**Band gap and effective hole mass of crystals that contain scandium**

The table lists band gap and effective hole mass for 16 crystals that contain scandium. All values were calculated with r2SCAN in VASP 6.6.1.

```
crystal	structure	band gap (eV)	hole mass (mₑ)
Sc2GaN3	P-3m1	1.182	0.7
Y2Sc4AlGaN8	P1	0.957	0.5
KScTi2O6	P4/mmm	1.805	1.4
ScNbO4	I-4m2	2.510	2.4
LaScAl2O6	Fm-3m	2.138	0.7
YScGaN3	C2/m	1.075	0.5
Y2Sc2InN5	C2/m	1.164	0.6
ScSbO4	Cmmm	2.253	1.7
Sc3Ga2N5	I4/mmm	0.842	0.3
LaSc2AlO6	Pmn2_1	4.138	1.6
LaSc3O6	Imm2	4.144	1.1
Y3Sc2InN6	P2/m	0.978	0.4
ScInB2S6	R-3	1.620	0.7
Sc3AgAs2Te2	P-4m2	1.115	1.4
Sc4AlN5	Immm	0.619	0.4
La2ScAl3O9	Cmmm	2.619	0.9
```

- The band gap ranges from 0.619 eV for Sc4AlN5 to 4.144 eV for LaSc3O6.
- A tendency is seen: as the band gap rises, the effective hole mass mostly rises with it.
- The trend is not followed by LaScAl2O6 and Sc3AgAs2Te2. The band gap of LaScAl2O6 is larger (2.138 eV, against 1.115 eV for Sc3AgAs2Te2), while the effective hole mass of LaScAl2O6, at 0.7 mₑ, is smaller than the 1.4 mₑ of Sc3AgAs2Te2.
- Averaged over the 4 crystals that contain lanthanum, the band gap is 3.260 eV. Over the remaining crystals it is 1.343 eV.